Using VASP 6.6.1 and r2SCAN, we obtained the change in volume per atom and distance to the site's neighbours of 8 iodine-doped crystals that contain sulfur, listed in the table that follows.

```
crystal      crystal structure                     defect  change in volume (%)  mean distance to neighbours (Å)
Cd2SeS                   P-4m2  I-doped, cell of 32 atoms                  3.64                           3.0358
Hf2S                  P6_3/mmc  I-doped, cell of 24 atoms                  2.59                           2.8106
SnS2                     Fd-3m  I-doped, cell of 48 atoms                  1.32                           3.0166
Hg4Te3S                  I-42m  I-doped, cell of 32 atoms                  3.77                           3.1669
TaSnS2                P6_3/mmc  I-doped, cell of 32 atoms                  2.58                           2.7849
In2S3                     R-3c  I-doped, cell of 30 atoms                  4.63                           3.1517
Zn2Cd4Se3S3               P3m1  I-doped, cell of 36 atoms                  3.43                           3.0160
ReMoTe2S2                 Imm2  I-doped, cell of 24 atoms                  1.79                           2.6321
```

Crystals with a larger distance to the site's neighbours tend to have a larger change in volume per atom as well, though not necessarily without exceptions. One departure concerns I-doped SnS2 and I-doped Hf2S. With 3.0166 Å, I-doped SnS2 has a larger distance to the site's neighbours than I-doped Hf2S with 2.8106 Å, but its change in volume per atom is smaller: 1.32 % compared with 2.59 %. The distance to the site's neighbours is largest for I-doped Hg4Te3S (3.1669 Å) and smallest for I-doped ReMoTe2S2 (2.6321 Å). Although their distance to the site's neighbours is nearly identical, 3.0358 Å for I-doped Cd2SeS and 3.0166 Å for I-doped SnS2, the two differ clearly in change in volume per atom, with 3.64 % and 1.32 %.